### Crystals of the CdI2 type, calculated mean nearest-neighbour distance and lattice parameter c

For 17 crystals of the CdI2 type we calculated the mean nearest-neighbour distance and lattice parameter c with PBE in CP2K. The values are set out in the following table.

```
crystal	mean nearest-neighbour distance (Å)	c (Å)
BaSi2	2.739	5.3675
RhTe2	2.697	5.6190
NiSi2	2.372	5.3028
Al2Ga	2.873	7.0984
Ni2Rh	2.535	6.2426
Li2F	2.045	5.0703
TiW2	2.734	2.7648
LiAu2	2.712	6.9364
Cr2C	1.956	4.2569
TiNb2	2.816	2.8670
Co2Rh	2.517	6.2495
TiMo2	2.712	2.8053
SrSi2	2.679	5.1719
Al2Ni	2.481	6.1076
Pt2Rh	2.749	6.7973
CaSi2	2.615	4.9445
WMo2	2.739	2.7405
```

For this set of crystals, knowing the mean nearest-neighbour distance gives little guide to the lattice parameter c.